Crystals of space group P-3m1: formation energy, transverse speed of sound, bulk modulus and shear modulus

So what's in the table: 12 crystals of space group P-3m1, with formation energy, transverse speed of sound, bulk modulus and shear modulus for each, worked out using LDA in VASP 6.6.1. These calculations don't show which of the crystals can be made. A few of them are known only on paper.

| crystal | formation energy (eV/atom) | transverse speed of sound (km/s) | bulk modulus (GPa) | shear modulus (GPa) |
|---|---|---|---|---|
| CrWMo2N4 | -0.7934 | 4.727 | 406.37 | 241 |
| LiAuSn2 | -0.3413 | 1.444 | 44.07 | 18 |
| ScInCu2O4 | -2.0354 | 2.736 | 154.23 | 43 |
| HfTi2CN2 | -1.7925 | 4.758 | 284.34 | 196 |
| Mg2CdO3 | -2.4679 | 3.990 | 167.66 | 90 |
| Mg2ZnO3 | -2.6303 | 4.666 | 186.27 | 107 |
| Ca3Tl2Cd | -0.5250 | 1.883 | 43.29 | 24 |
| Ca2MgO3 | -3.2521 | 4.985 | 140.23 | 90 |
| Y3Mg2Tl | -0.2660 | 2.234 | 55.73 | 28 |
| Y3MgTl2 | -0.4311 | 1.997 | 65.74 | 31 |
| CoAgSb2 | -0.0930 | 2.100 | 110.99 | 40 |
| Sc2VN3 | -2.0312 | 6.169 | 275.36 | 197 |

There's a general trend here: the higher the shear modulus, the higher the transverse speed of sound, more or less. CrWMo2N4 and Ca2MgO3 don't follow the trend. The shear modulus of CrWMo2N4 is 241 GPa, that of Ca2MgO3 90 GPa, yet CrWMo2N4 has the lower transverse speed of sound: 4.727 km/s against 4.985 km/s.